Calculated values of elastic constant C44, formation energy and density for crystals of two elements

The following table gives calculated values of the elastic constant C44, formation energy and density for 7 crystals of two elements. All calculations were carried out with PBE in VASP.

```
crystal   structure  C44 (GPa)  formation energy (eV/atom)  density (g/cm³)
Si2Ge         P-3m1         52                       0.019             3.33
PrMg3         Fm-3m         39                      -0.048             3.50
RbF       rock salt         11                      -2.665             3.67
YZr3     Cu3Au type         44                       0.126             6.05
FeCo4        I4/mmm        114                       0.019             8.75
Mo3Si         Pm-3n        111                      -0.320             8.88
MnRu      CsCl type        151                       0.022             9.68
```

- In most cases, a crystal with a higher elastic constant C44 than another also had a higher density.
- This did not hold for Si2Ge and RbF. The elastic constant C44 of Si2Ge was higher (52 GPa against 11 GPa), while its density was lower (3.33 g/cm³ against 3.67 g/cm³).
- The elastic constant C44 ranged from 11 GPa for RbF to 151 GPa for MnRu.

PBE usually gives volumes slightly larger than measured, and so densities slightly too low.